Table of ionisation energy, minimum direct gap and electron affinity for films with (100) faces

The values below were calculated, not measured. They cover ionisation energy, minimum direct gap and electron affinity for 14 films with (100) faces and were obtained with HSE06@PBE in GPAW. Before these calculations, the structures had been relaxed with PBEsol.

```
crystal        crystal structure                    film  ionisation energy (eV)  minimum direct gap (eV)  electron affinity (eV)
AlGaInN3(100)               P2_1                   9.8 Å                    6.36                      2.6                   3.792
Si5S2O8(100)                   –  10 Å, S at the surface                    5.00                      2.7                   3.336
CdPb3Te4(100)               C2/m                  14.6 Å                    4.34                      1.1                   3.194
MgSiN2(100)               Pna2_1                  13.2 Å                    5.72                      3.7                   2.159
NbGaO4(100)                 C2/m                  17.9 Å                    8.94                      5.5                   3.571
Al3SbAs2(100)               Imm2                   6.2 Å                    5.56                      1.0                   4.852
Si3GeSn2(100)               Imm2         8.2 Å, H-capped                    4.82                      1.5                   3.314
Ag3PS4(100)               Pmn2_1                   3.8 Å                    6.04                      3.1                   3.098
BiSbSe3(100)                Pnma                  11.6 Å                    5.49                      1.5                   4.083
NaN3(100)                   C2/m                  17.7 Å                    6.28                      5.4                   0.907
Al5As2P3(100)               Imm2                   5.9 Å                    5.93                      1.2                   4.976
ZrHfO4(100)                I-4m2                   4.0 Å                    8.57                      6.6                   2.233
Al3Sb2P(100)                Imm2                   6.3 Å                    5.51                      0.9                   4.872
AlGa2P3(100)                Imm2                   5.8 Å                    5.97                      1.4                   4.881
```

- On the whole, a larger minimum direct gap went with a smaller electron affinity in this table.
- AlGaInN3(100) and CdPb3Te4(100) did not fit the tendency. AlGaInN3(100) had the larger minimum direct gap, 2.6 eV against 1.1 eV, and still the larger electron affinity, 3.792 eV against 3.194 eV.
- With a minimum direct gap of 5.5 eV, NbGaO4(100) was close to NaN3(100) at 5.4 eV. In electron affinity, however, the two stood apart, at 3.571 eV and 0.907 eV.
- Crystals that contain aluminium, 5 in all, averaged 4.675 eV in electron affinity, against 2.877 eV for the remaining ones.